Volume per atom and density of states near the Fermi level for crystals of space group P6/mmm

Calculations with r2SCAN in VASP 6.6.1 supplied the volume per atom and density of states near the Fermi level shown here for 9 crystals of space group P6/mmm. Mean atomic mass is not a calculated result but follows from the chemical formula.

<table>
<tr><th>crystal</th><th>volume per atom (Å³)</th><th>DOS within 0.2 eV of the Fermi level (states/eV per atom)</th><th>mean atomic mass (u)</th></tr>
<tr><td>BaLi2</td><td>38.35</td><td>0.71</td><td>50</td></tr>
<tr><td>Sb</td><td>28.70</td><td>0.53</td><td>122</td></tr>
<tr><td>LaAg2</td><td>24.70</td><td>0.77</td><td>118</td></tr>
<tr><td>YGe2</td><td>21.49</td><td>0.45</td><td>78</td></tr>
<tr><td>LaCu3Pt2</td><td>16.85</td><td>0.27</td><td>120</td></tr>
<tr><td>AgPt3B</td><td>14.66</td><td>0.32</td><td>141</td></tr>
<tr><td>LaRh3B2</td><td>13.66</td><td>0.50</td><td>78</td></tr>
<tr><td>ZrBe5</td><td>10.40</td><td>0.23</td><td>23</td></tr>
<tr><td>AlB2</td><td>8.43</td><td>0.12</td><td>16</td></tr>
</table>

In general, a higher density of states near the Fermi level goes with a larger volume per atom in this table. For LaRh3B2 (density of states near the Fermi level 0.50 states/eV per atom, volume per atom 13.66 Å³) and LaCu3Pt2 (density of states near the Fermi level 0.27 states/eV per atom, volume per atom 16.85 Å³), the tendency fails: the higher density of states near the Fermi level belongs to LaRh3B2, yet its volume per atom is smaller.